## Films that contain nitrogen and their band gap and electron affinity

This table covers band gap and electron affinity for 9 films that contain nitrogen. The numbers come from calculations. They were run in SIESTA with vdW-DF-cx. The crystal structures were relaxed beforehand with PBEsol.

```
crystal         crystal structure    film  band gap (eV)  electron affinity (eV)
Mg2Be4P3N(010)                 Cm   3.5 Å          2.467                    2.88
Si3N4(0001)                P6_3/m   7.3 Å          1.807                    3.94
GaN(10-10)               wurtzite  11.0 Å          1.679                    3.99
InN(11-20)               wurtzite   3.5 Å          1.285                    4.15
Ga2PN(11-20)                  R3m   7.0 Å          1.075                    4.13
NbNO(010)                  P2_1/c   7.5 Å          0.953                    2.13
Sc2AlN3(010)                 C2/c  13.9 Å          0.410                    3.43
Y2Sc3N5(110)               I4/mmm   4.7 Å          0.398                    2.42
B2PN(11-20)                   R3m   7.2 Å          0.166                    4.89
```

Among these crystals, B2PN(11-20) has the largest electron affinity. NbNO(010) has the smallest one. The band gap and the electron affinity show no clear relation in this table.